The table lists the density of states near the Fermi level and work function of 7 films that contain gold, as calculated with LDA in GPAW 26.7.0. Relaxation of the crystal structures had been carried out with PBE before these calculations.

```
crystal,crystal structure,film,DOS within 0.2 eV of the Fermi level (states/eV per atom),work function (eV)
InAuSn(110),C2/m,10.7 Å,0.5,4.45
Cu3AuSn4(010),C2/m,6.4 Å,0.5,4.47
GaAu(100),Pnma,15.5 Å,0.3,4.65
AuPdSn2(11-20),P-3m1,8.4 Å,0.5,4.77
ZnAuGe2(100),Pmn2_1,8.0 Å,0.3,4.83
Al3Cu2Au(001),–,"13 Å, Au at the surface",0.3,4.97
AgAu2(0001),–,"7 Å, Au at the surface",0.3,5.05
```

With 5.05 eV, the work function of AgAu2(0001) is the largest in the table. That of InAuSn(110), 4.45 eV, is the smallest. A general tendency is observed for the density of states near the Fermi level to fall as the work function rises. An exception is formed by AuPdSn2(11-20) and GaAu(100): AuPdSn2(11-20) has the larger work function (4.77 eV against 4.65 eV), yet its density of states near the Fermi level is higher (0.5 states/eV per atom against 0.3 states/eV per atom). A mean work function of 4.56 eV is found for the 3 crystals that contain tin. The others average 4.88 eV.